Computed values of longitudinal speed of sound, minimum direct gap and Debye temperature in crystals of 5 elements

Below are longitudinal speed of sound, minimum direct gap and Debye temperature for 13 crystals of 5 elements. Every value is a calculated result. The calculations used PBEsol and were run in VASP 6.6.1.

```
crystal        structure  longitudinal speed of sound (km/s)  minimum direct gap (eV)  elastic Debye temperature (K)
ZrHfSiGeO8           I-4                               7.360                     4.46                          590.2
HfSiGeSnO8          Imm2                               7.123                     1.96                          580.0
ZrHfGeSnO8            Pm                               7.065                     2.04                          557.1
BaNaHfNbO6         F-43m                               6.985                     2.44                          555.9
BaSrTiSnO6         F-43m                               6.957                     3.13                          566.4
KBaNbPbO6          F-43m                               6.155                     1.46                          477.7
AlGaIn2As2P2        Fmm2                               5.003                     0.68                          318.6
AlGaIn2As3P           Cm                               4.784                     0.45                          302.9
Na2ScH4ClO4       P4/nmm                               4.761                     4.47                          349.7
Mg3ZnTeSe2S         Amm2                               4.395                     0.78                          242.5
Rb2LuYMg8Sb8        C2/m                               4.058                     0.42                          254.2
CdCuAgSiSe4          I-4                               4.031                     0.25                          221.1
CaMg2ZnCd2Se6         Cm                               3.821                     1.44                          182.3
```

Sorting by Debye temperature gives a rough picture of the longitudinal speed of sound. Crystals with a higher Debye temperature mostly also have a higher longitudinal speed of sound. BaSrTiSnO6 and ZrHfGeSnO8 are an example of an exception. Although the Debye temperature of BaSrTiSnO6 is higher, at 566.4 K against 557.1 K, its longitudinal speed of sound is lower, at 6.957 km/s against 7.065 km/s.